Calculated longitudinal speed of sound and birefringence of crystals that contain sodium

Below are the longitudinal speed of sound and birefringence of 9 crystals that contain sodium. All values come from PBE calculations run in VASP 6.6.1.

\begin{tabular}{lrr}
\hline
crystal & longitudinal speed of sound (km/s) & birefringence, extraordinary less ordinary index \\
\hline
NaLaTi2O6 (Fm-3m) & 8.0 & 0.0000 \\
NaH (rock salt) & 5.9 & 0.0000 \\
BaNa2MgN2O8 (P-3) & 5.7 & -0.0067 \\
Na8SO3 (Pm-3m) & 5.6 & 0.0000 \\
NaLuO2 (I4\_1/amd) & 5.2 & 0.0157 \\
Na4BrCl3 (I4/mmm) & 4.1 & -0.0003 \\
Na2NiF6 (Fm-3m) & 3.9 & 0.0000 \\
NaLiBrCl (R3m) & 3.8 & -0.0088 \\
Na3SbSe4 (I-43m) & 2.7 & 0.0000 \\
\hline
\end{tabular}

NaLaTi2O6 has the highest longitudinal speed of sound, 8.0 km/s, while Na3SbSe4 has the lowest, 2.7 km/s. Here the longitudinal speed of sound shows no consistent relation to the birefringence. Of the crystals, 4 contain oxygen. Their mean longitudinal speed of sound is 6.1 km/s, compared with 4.1 km/s for the remainder.